**Computed band gap, ionisation energy and electron affinity for films that contain indium**

Below are the band gap, ionisation energy and electron affinity of 16 films that contain indium. All values were calculated with LDA in GPAW 26.7.0. Before these calculations, the crystal structures were relaxed with PBE.

```
crystal           crystal structure                    film  band gap (eV)  ionisation energy (eV)  electron affinity (eV)
NaInF4(11-20)                  R-3m                   3.9 Å           4.65                   8.825                   4.175
ScInS3(010)                      Cm                   3.8 Å           1.98                   6.428                   4.447
InP(110)                zinc blende                   4.2 Å           1.80                   5.534                   3.735
GaInP2(11-20)                   R3m                   8.1 Å           1.30                   5.513                   4.211
InCuSe2(110)                  I-42d                   4.1 Å           1.11                   5.558                   4.445
AlInP2(11-20)                   R3m                  10.1 Å           1.10                   5.559                   4.464
In2SbP(11-20)                  P3m1                   8.9 Å           0.89                   5.158                   4.270
YScInN3(110)                      –  10 Å, Y at the surface           0.69                   4.078                   3.388
GaIn2AsP2(100)                 Imm2                   6.2 Å           0.60                   5.350                   4.751
InBP2(11-20)                      –   7 Å, P at the surface           0.54                   5.067                   4.531
In3SbP2(11-20)                 P3m1                   6.6 Å           0.53                   5.229                   4.697
CuInS2(110)                   I-42d                   9.9 Å           0.53                   5.392                   4.863
AlGaInAs3(11-20)               P3m1                   6.3 Å           0.45                   5.246                   4.798
GaInAsN(11-20)                 P3m1                   5.6 Å           0.23                   4.995                   4.769
InAs(110)               zinc blende                  17.5 Å           0.21                   5.030                   4.818
GaInSbP(11-20)                  R3m                   6.4 Å           0.21                   5.015                   4.806
```

Of all entries, the ionisation energy was highest for NaInF4(11-20) (8.825 eV) and lowest for YScInN3(110) (4.078 eV). On the whole, the ionisation energy rose with the band gap, though not in every case. One exception was YScInN3(110): its band gap was larger than that of AlGaInAs3(11-20) (0.69 eV against 0.45 eV), yet its ionisation energy was lower (4.078 eV against 5.246 eV). A further exception appeared when In2SbP(11-20) was compared with CuInS2(110). Despite the larger band gap of In2SbP(11-20) (0.89 eV, against 0.53 eV for CuInS2(110)), the ionisation energy of In2SbP(11-20) came out lower: 5.158 eV for In2SbP(11-20) and 5.392 eV for CuInS2(110).